Calculated formation energy and mean nearest-neighbour distance of crystals of space group P-6m2

Using WC as implemented in SIESTA, we computed the formation energy and mean nearest-neighbour distance of 10 crystals of space group P-6m2. The table below summarizes these values. The mean atomic mass is included for reference and is obtained from the formula alone, not from the calculations.

<table>
<tr><th>crystal</th><th>formation energy (eV/atom)</th><th>mean atomic mass (u)</th><th>mean nearest-neighbour distance (Å)</th></tr>
<tr><td>CdNi4Ge</td><td>-0.03</td><td>70.0</td><td>2.41</td></tr>
<tr><td>Nb4N2O</td><td>-1.13</td><td>59.4</td><td>2.14</td></tr>
<tr><td>Pt7Si4</td><td>-0.42</td><td>134.4</td><td>2.46</td></tr>
<tr><td>Al3In</td><td>0.12</td><td>48.9</td><td>2.87</td></tr>
<tr><td>Nb5C2N3</td><td>-1.07</td><td>53.1</td><td>2.23</td></tr>
<tr><td>Cu3Au</td><td>0.11</td><td>96.9</td><td>2.55</td></tr>
<tr><td>GaSb2P3</td><td>0.24</td><td>67.7</td><td>2.63</td></tr>
<tr><td>InAu2Sn</td><td>-0.14</td><td>156.9</td><td>2.83</td></tr>
<tr><td>Ni4HgGe</td><td>-0.05</td><td>84.7</td><td>2.42</td></tr>
<tr><td>Nb6AlSiC4</td><td>-0.66</td><td>55.0</td><td>2.29</td></tr>
</table>

Among these crystals, GaSb2P3 has the highest formation energy at 0.24 eV/atom, while Nb4N2O has the lowest at -1.13 eV/atom. As a rule, though not without exceptions, a larger mean nearest-neighbour distance goes along with a higher formation energy in this set.

An exception is Pt7Si4: its mean nearest-neighbour distance is larger than that of CdNi4Ge (2.46 Å against 2.41 Å), yet its formation energy is lower (-0.42 eV/atom against -0.03 eV/atom). Averaged over the 3 crystals that contain niobium, the formation energy is -0.95 eV/atom, compared with -0.02 eV/atom for the remaining ones.